## Minimum direct gap and mean nearest-neighbour distance across a set of films with (010) faces

The table summarizes PBE results from VASP for the minimum direct gap and mean nearest-neighbour distance of 12 films with (010) faces.

```
crystal          crystal structure                   film  minimum direct gap (eV)  mean nearest-neighbour distance (Å)
CaMgC4(010)                     Cm                  7.4 Å                    2.822                               1.6067
B2AsN(010)                      Cm                  7.0 Å                    0.511                               1.6160
SiGeO4(010)                 P2_1/c                  8.7 Å                    2.792                               1.7769
AlIn2Cu3O6(010)               C2/m                 14.4 Å                    0.295                               1.9148
GaInN2(010)                     Cm                  8.5 Å                    0.694                               1.9829
HfSnO4(010)                 P2_1/m                  3.5 Å                    2.800                               1.9954
Sc2GaN3(010)                  Immm                  9.0 Å                    1.034                               2.1711
CaF2(010)                        –  8 Å, F at the surface                    5.679                               2.2424
In3AsPN(010)                    Cm                  4.0 Å                    1.762                               2.2551
Na3Ag2F5(010)                 Immm                  4.9 Å                    1.729                               2.3786
GeSn2Te2Se(010)             P2_1/m                  6.5 Å                    0.790                               2.7470
LaSeBr(010)                   Pnma                  9.0 Å                    2.091                               2.9240
```

Among these crystals, LaSeBr(010) has the largest mean nearest-neighbour distance at 2.9240 Å, while CaMgC4(010) has the smallest at 1.6067 Å. For these crystals, the minimum direct gap and the mean nearest-neighbour distance appear to vary independently of each other.